## Calculated electron affinity, minimum direct gap and ionisation energy of single layers

Here we give the electron affinity, minimum direct gap and ionisation energy of 13 single layers. The values come from SCAN calculations in VASP.

| crystal | electron affinity (eV) | minimum direct gap (eV) | ionisation energy (eV) |
|---|---|---|---|
| KI | 1.2 | 4.77 | 6.0 |
| SnCl2 | 4.3 | 3.42 | 7.0 |
| GeO | 3.0 | 3.04 | 6.0 |
| HfBrN | 4.3 | 2.69 | 6.6 |
| InI | 2.5 | 2.61 | 5.2 |
| HfIN | 4.1 | 2.46 | 5.3 |
| PtS2 | 4.5 | 2.34 | 6.7 |
| PtSe2 | 4.2 | 1.91 | 5.9 |
| PtSnSe4 | 4.6 | 1.61 | 5.7 |
| Bi2Se3 | 5.1 | 1.45 | 6.2 |
| PtTe2 | 4.0 | 1.29 | 4.8 |
| BiSbTeSe2 | 4.8 | 1.27 | 5.8 |
| ZrHfSe4 | 5.1 | 0.88 | 5.9 |

The minimum direct gap is largest for KI (4.77 eV) and smallest for ZrHfSe4 (0.88 eV). The minimum direct gap and the electron affinity tend to move in opposite ways. A larger minimum direct gap usually comes with a smaller electron affinity. PtTe2 and PtS2 are a counterexample. With 2.34 eV against 1.29 eV, PtS2 has the larger minimum direct gap. But its electron affinity is larger: 4.5 eV, against 4.0 eV for PtTe2. Compare SnCl2 with InI as well. Their minimum direct gaps are 3.42 eV and 2.61 eV, so the minimum direct gap of SnCl2 is larger. Their electron affinities are 4.3 eV and 2.5 eV. The electron affinity of SnCl2 is thus larger, which again goes against the trend.